**Crystals that contain oxygen, calculated net spin moment per atom outside the frozen 4f shells and band gap on the k-point mesh**

The net spin moment per atom outside the frozen 4f shells and band gap on the k-point mesh given here for 6 crystals that contain oxygen were calculated, with r2SCAN as the method and VASP as the code. All structures were first relaxed with PBE+U and then used as they were. Zero stands for any gap under 0.1 eV.

```
crystal      structure  net moment per atom, without frozen 4f (μB)  gap on the k-point mesh (eV)
ErCr7O12          Im-3                                        1.049                          0.00
Ba3SmV2O8         Amm2                                        0.214                          0.43
ErCoO3            Pnma                                        0.000                          1.03
TmCrTeO6         P-31c                                        0.333                          2.43
Ho3V2Bi3O14       R-3m                                        0.000                          0.00
SmV2BiO6            P1                                        0.000                          0.49
```

Splitting the table helps here: 3 crystals contain vanadium, with a mean band gap on the k-point mesh of 0.31 eV, while the other crystals average 1.15 eV. No clear tendency links the band gap on the k-point mesh to the net spin moment per atom outside the frozen 4f shells in this table.